Here are 12 sodium vacancies, each with its maximum shift of a host atom and outward shift of the neighbours as calculated by PET-OMat-S+D3(BJ). The calculations were run in UPET 0.3.1.

| crystal | crystal structure | defect | max. shift of a host atom (Å) | mean outward shift of neighbours (Å) |
|---|---|---|---|---|
| NaAlO2 | R-3m | Na vacancy, cell of 51 atoms | 0.13 | 0.04 |
| Na2SeO4 | Fddd | Na vacancy, cell of 27 atoms | 0.25 | 0.11 |
| NaCoO2 | P6_3/mmc | Na vacancy, cell of 31 atoms | 0.05 | 0.04 |
| KNaCl2 | P4/mmm | Na vacancy, cell of 31 atoms | 0.26 | 0.25 |
| NaSbO3 | R-3 | Na vacancy, cell of 39 atoms | 0.18 | 0.02 |
| Na4Ag4Te2SeS | I4mm | Na vacancy (next to 4 Ag, 1 Se and 4 Te), cell of 23 atoms | 0.07 | -0.01 |
| Na2ZnBr4 | Pnma | Na vacancy (site 2 of 2), cell of 27 atoms | 0.22 | -0.08 |
| Na3Li3I2Cl4 | P2/m | Na vacancy (next to 3 Cl and 3 I), cell of 23 atoms | 0.21 | -0.02 |
| NaFeO2 | C2/m | Na vacancy, cell of 31 atoms | 0.10 | 0.05 |
| Na3Bi | P6_3/mmc | Na vacancy, cell of 23 atoms | 0.42 | -0.09 |
| NaBr | R-3m | Na vacancy, +1.5% biaxial strain in the (111) plane, cell of 31 atoms | 0.12 | 0.11 |
| NaNbO3 | R-3 | Na vacancy, cell of 39 atoms | 0.13 | 0.05 |

The outward shift of the neighbours ranges from -0.09 Å for the Na vacancy in Na3Bi up to 0.25 Å for the Na vacancy in KNaCl2. Knowing the outward shift of the neighbours of a crystal here tells us little about its maximum shift of a host atom.